**Films with (001) faces and their ionisation energy, minimum direct gap and electron affinity**

For 6 films with (001) faces I have computed the ionisation energy, minimum direct gap and electron affinity with PBE+D3(BJ), using CP2K 2026.2. The results are collected in the table below. Before these calculations, I relaxed the structures with a different method, PBE.

```
crystal,crystal structure,film,ionisation energy (eV),minimum direct gap (eV),electron affinity (eV)
MgGeO3(001),C2/c,10.3 Å,6.7,2.01,4.7
MgSiO3(001),C2/m,16.7 Å,6.1,2.53,3.6
Mg2ZnO3(001),Immm,13.6 Å,4.4,1.45,3.0
KSbS2(001),C2/c,11.9 Å,4.9,1.45,3.4
CsGaS2(001),C2/c,11.1 Å,5.2,2.63,2.6
Rb5H4Cl(001),I4/mmm,9.3 Å,3.5,2.65,0.9
```

The highest ionisation energy in the table belongs to MgGeO3(001) and the lowest to Rb5H4Cl(001). On the whole, crystals with a larger electron affinity also have a higher ionisation energy, although the rule is not without exceptions. A counterexample: Mg2ZnO3(001) (electron affinity 3.0 eV, ionisation energy 4.4 eV) and CsGaS2(001) (electron affinity 2.6 eV, ionisation energy 5.2 eV). The electron affinity of Mg2ZnO3(001) is larger, yet its ionisation energy is lower. Averaged over the 3 crystals that contain oxygen, the ionisation energy is 5.7 eV. For the remaining crystals the mean is 4.5 eV.